Calculations with r2SCAN+rVV10, run in VASP, supplied the densities of states near the Fermi level of the 10 crystals of four elements collected in the table below. These calculations started from structures already relaxed with PBEsol. Unlike the other columns, the mean atomic mass needs no calculation of this kind, since it comes straight from the formula.

```json
[
  {"crystal": "AlB2AsP2 (P3m1)", "mean atomic mass (u)": 30.91, "DOS within 0.2 eV of the Fermi level (states/eV per atom)": 0.21},
  {"crystal": "TiVCN (R3m)", "mean atomic mass (u)": 31.21, "DOS within 0.2 eV of the Fermi level (states/eV per atom)": 0.40},
  {"crystal": "ZrTi3Si3Ge (Pm)", "mean atomic mass (u)": 48.96, "DOS within 0.2 eV of the Fermi level (states/eV per atom)": 0.26},
  {"crystal": "AlSb2P2N (P3m1)", "mean atomic mass (u)": 57.74, "DOS within 0.2 eV of the Fermi level (states/eV per atom)": 0.25},
  {"crystal": "HfTiNb2N4 (P2/m)", "mean atomic mass (u)": 58.52, "DOS within 0.2 eV of the Fermi level (states/eV per atom)": 0.39},
  {"crystal": "ZrHfTiN3 (P3m1)", "mean atomic mass (u)": 59.93, "DOS within 0.2 eV of the Fermi level (states/eV per atom)": 0.33},
  {"crystal": "ZrHf2Ti2N5 (Imm2)", "mean atomic mass (u)": 61.40, "DOS within 0.2 eV of the Fermi level (states/eV per atom)": 0.35},
  {"crystal": "La2CoPdSi4 (Amm2)", "mean atomic mass (u)": 69.44, "DOS within 0.2 eV of the Fermi level (states/eV per atom)": 0.33},
  {"crystal": "SrAg4SbAs (R3m)", "mean atomic mass (u)": 102.25, "DOS within 0.2 eV of the Fermi level (states/eV per atom)": 0.13},
  {"crystal": "Zn4CdAu2Pd (R-3m)", "mean atomic mass (u)": 109.29, "DOS within 0.2 eV of the Fermi level (states/eV per atom)": 0.25}
]
```

The mean atomic mass and the density of states near the Fermi level show no clear connection in this table. With a mean atomic mass of 57.74 u for AlSb2P2N and 58.52 u for HfTiNb2N4, the two crystals are nearly matched, but their density of states near the Fermi level is not, at 0.25 states/eV per atom and 0.39 states/eV per atom.

It is worth keeping in mind that such calculations do not reveal whether every one of these crystals can be synthesised. Some are known only as theoretical structures.